# Table of shear modulus and Poisson's ratio for crystals that contain copper

Using UPET with PET-OMat-S, I obtained the shear modulus and Poisson's ratio of 11 crystals that contain copper, listed in the table below.

| crystal | shear modulus (GPa) | Poisson's ratio |
|---|---|---|
| Al5Ni2CuRu2 (P2/m) | 86.3 | 0.2752 |
| AlCu (P4/mmm) | 38.9 | 0.3439 |
| InTlCu2S4 (I-4) | 23.5 | 0.3245 |
| CeYZn2Cu2P4 (Pc) | 39.1 | 0.2991 |
| Ti3Al2Cu (P2/m) | 47.8 | 0.3110 |
| Ni4CuAgSn2 (P4/mmm) | 29.1 | 0.4035 |
| In2Cu2Se3S (C2) | 21.6 | 0.3282 |
| BeCu2SnSe4 (Aem2) | 22.2 | 0.3274 |
| Cu5Au3Sn8 (Pm) | 25.7 | 0.3431 |
| Al5Ni2Cu2Ir (Cm) | 68.2 | 0.2906 |
| Ni2CuAuSn2 (P-3m1) | 16.9 | 0.4324 |

There is a general tendency for the shear modulus to be lower when the Poisson's ratio is higher. This does not hold for AlCu and InTlCu2S4. Although the Poisson's ratio of AlCu is higher (0.3439 compared with 0.3245), its shear modulus of 38.9 GPa is higher than the 23.5 GPa of InTlCu2S4.